# Table of calculated formation energy, Debye temperature and Young's modulus for crystals that contain gallium

Calculations with UPET at the PET-OMAD-S level yielded the formation energy, Debye temperature and Young's modulus reported below for 10 crystals that contain gallium.

| crystal | formation energy (eV/atom) | elastic Debye temperature (K) | Young's modulus (GPa) |
|---|---|---|---|
| Ga2InP3 (Imm2) | −0.3247 | 345.1 | 95.51 |
| Ga8Bi2SbP5 (R3m) | −0.1638 | 260.7 | 72.42 |
| GaInS3 (R32) | −0.5517 | 300.9 | 74.99 |
| Ga2CuAgSe4 (P1) | −0.3777 | 215.5 | 51.27 |
| Ga2CdSnSb4 (Cm) | −0.0389 | 200.8 | 53.29 |
| GaIn3Sb4 (P-43m) | −0.0786 | 200.7 | 54.76 |
| Ga6AsP5 (Cm) | −0.3841 | 383.2 | 110.47 |
| GaInSe2 (P4/mmm) | −0.3905 | 209.7 | 53.41 |
| GaMo6P (Pm-3) | −0.2434 | 492.5 | 325.73 |
| Al2Ga2SbAs3 (Pmm2) | −0.2888 | 312.4 | 87.03 |

The Young's modulus is highest for GaMo6P (325.73 GPa) and lowest for Ga2CuAgSe4 (51.27 GPa). In general, a higher Young's modulus goes along with a higher Debye temperature in this set. This trend does not hold for every pair, however. Of GaIn3Sb4 and Ga2CuAgSe4, GaIn3Sb4 has the higher Young's modulus (54.76 GPa against 51.27 GPa), yet its Debye temperature (200.7 K) is lower than that of Ga2CuAgSe4 (215.5 K). A mean Young's modulus of 151.03 GPa is found for the 4 crystals that contain phosphorus, against 62.46 GPa for the remaining crystals.